Listed below are 8 single layers with their ionisation energy, effective electron mass and electron affinity. All values were computed with r2SCAN+D4 using VASP 6.6.1. Structures: relaxed with r2SCAN+D3(BJ) prior to these calculations.

| crystal | ionisation energy (eV) | electron mass (mₑ) | electron affinity (eV) |
|---|---|---|---|
| MgCdH4O4 | 4.407 | 0.55 | 1.193 |
| InSbS | 5.550 | 0.27 | 3.389 |
| Cd3Br4Cl2 | 7.742 | 0.41 | 3.625 |
| CdCl2 | 8.357 | 0.47 | 3.662 |
| CdI2 | 6.639 | 0.47 | 3.736 |
| BiSbTe3 | 5.306 | 0.11 | 4.262 |
| Sb4Te3Se3 | 5.241 | 0.12 | 4.459 |
| BiSbTeSe2 | 5.794 | 0.11 | 4.650 |

Mean effective electron mass: 0.47 mₑ for the 4 crystals that contain cadmium, 0.15 mₑ for the rest. Crystals with a larger effective electron mass tend to have a smaller electron affinity. A deviation: CdI2 has effective electron mass 0.47 mₑ and electron affinity 3.736 eV, while InSbS has effective electron mass 0.27 mₑ and electron affinity 3.389 eV. Although the effective electron mass of CdI2 is larger, its electron affinity is larger.